**A table of computed lattice thermal conductivity at 300 K and volume per atom for crystals of two elements**

Using rev-vdW-DF2 in Quantum ESPRESSO 7.5, we computed the lattice thermal conductivity at 300 K and volume per atom of 6 crystals of two elements. The table summarizes these results.

```
crystal  structure  lattice thermal conductivity at 300 K (W/(m K))  volume per atom (Å³)
MgTe          R-3m                                             5.53                 33.12
ZnTe          R-3m                                             3.94                 27.78
HfSe2    CdI2 type                                             7.64                 24.93
BeTe         P-3m1                                            19.00                 23.43
BeS          P-3m1                                            64.16                 15.70
BS           P-3m1                                           137.22                 13.88
```

The volume per atom reaches its maximum of 33.12 Å³ for MgTe. Its minimum, 13.88 Å³, belongs to BS. Crystals with a larger volume per atom tend to have a lower lattice thermal conductivity at 300 K. The trend is not strict. The trend does not hold for MgTe and ZnTe. MgTe has a volume per atom of 33.12 Å³, which is larger than the 27.78 Å³ of ZnTe. Its lattice thermal conductivity at 300 K of 5.53 W/(m K) is still higher than the 3.94 W/(m K) of ZnTe.